For 15 films that contain silicon, the density of states near the Fermi level and work function given below were calculated at the PBE level using VASP 6.6.1. All calculations start from geometries previously relaxed with PBEsol.

```
crystal            crystal structure    film  DOS within 0.2 eV of the Fermi level (states/eV per atom)  work function (eV)
ZrCo2Si2(100)                 I4/mmm   3.7 Å                                                      0.897                 4.6
FeMoSi2(001)                    P2_1   4.7 Å                                                      0.887                 3.9
W3Si5Ge(100)                    Fmm2   6.8 Å                                                      0.710                 4.3
Ti2Si3Ge(001)                   P2/c   8.6 Å                                                      0.701                 3.8
CoNiSi2Ge2(11-20)                R3m   5.8 Å                                                      0.659                 4.7
TiMoSi4(110)                    F222   6.1 Å                                                      0.618                 4.3
Mn2SiGe(100)                    P2_1  13.7 Å                                                      0.615                 4.3
TaSi2(0001)                   P6_422   4.4 Å                                                      0.603                 4.3
NbSiAs(100)                   P4/nmm   6.9 Å                                                      0.598                 4.5
W2SiC(11-20)                   P-6m2   5.9 Å                                                      0.495                 4.3
WSi2(110)                     I4/mmm   9.1 Å                                                      0.485                 4.3
PdSi(010)                       Pnma  13.8 Å                                                      0.343                 4.7
NiPdSi2(010)                  Pmn2_1  10.7 Å                                                      0.342                 4.7
NbSiC2(11-20)                    R3m   9.6 Å                                                      0.315                 3.9
TaSi3C4(11-20)                  P3m1   7.8 Å                                                      0.166                 4.2
```

Among the crystals listed, ZrCo2Si2(100) has the highest density of states near the Fermi level (0.897 states/eV per atom) and TaSi3C4(11-20) the lowest (0.166 states/eV per atom). No clear relation between density of states near the Fermi level and work function is evident in this table.